# Computed work function and density of states near the Fermi level for films with (0001) faces

We calculated the work function and density of states near the Fermi level of 13 films with (0001) faces with LDA in GPAW 26.7.0 and list the results below. Structural relaxation preceded these calculations and used PBEsol.

\begin{tabular}{lrrrr}
\hline
crystal & crystal structure & film & work function (eV) & DOS within 0.2 eV of the Fermi level (states/eV per atom) \\
\hline
Co(0001) & P6\_3/mmc & 9.9 Å & 5.36 & 1.0 \\
TaCo3(0001) & R-3m & 4.1 Å & 5.06 & 1.8 \\
AlCu6Sn(0001) & – & 8 Å, Al at the surface & 5.00 & 0.5 \\
Pb3Sb2(0001) & – & 15 Å, Sb at the surface & 4.75 & 0.6 \\
LiAu2Hg(0001) & – & 7 Å, Au at the surface & 4.62 & 0.4 \\
Sb(0001) & – & 15 Å, Sb at the surface & 4.46 & 0.1 \\
GaInAu2Sn(0001) & – & 13 Å, Sn at the surface & 4.37 & 0.6 \\
AlGaInAu2(0001) & – & 13 Å, Al at the surface & 4.32 & 0.4 \\
MgCd3(0001) & P6\_3/mmc & 5.0 Å & 4.29 & 0.3 \\
Pt2Sn3(0001) & P6\_3/mmc & 13.0 Å & 4.16 & 0.4 \\
Pb(0001) & – & 15 Å, Pb at the surface & 4.12 & 0.7 \\
La2Al3Au3(0001) & – & 9 Å, Au at the surface & 3.85 & 0.7 \\
Lu(0001) & hcp & 8.0 Å & 3.60 & 2.0 \\
\hline
\end{tabular}

- No crystal in the table exceeds Lu(0001) in density of states near the Fermi level, at 2.0 states/eV per atom, and none falls below Sb(0001), at 0.1 states/eV per atom.
- The work function and the density of states near the Fermi level show no clear relation in this table.
- With a work function of 5.06 eV, TaCo3(0001) nearly matches AlCu6Sn(0001) at 5.00 eV, yet the density of states near the Fermi level differs markedly, 1.8 states/eV per atom against 0.5 states/eV per atom.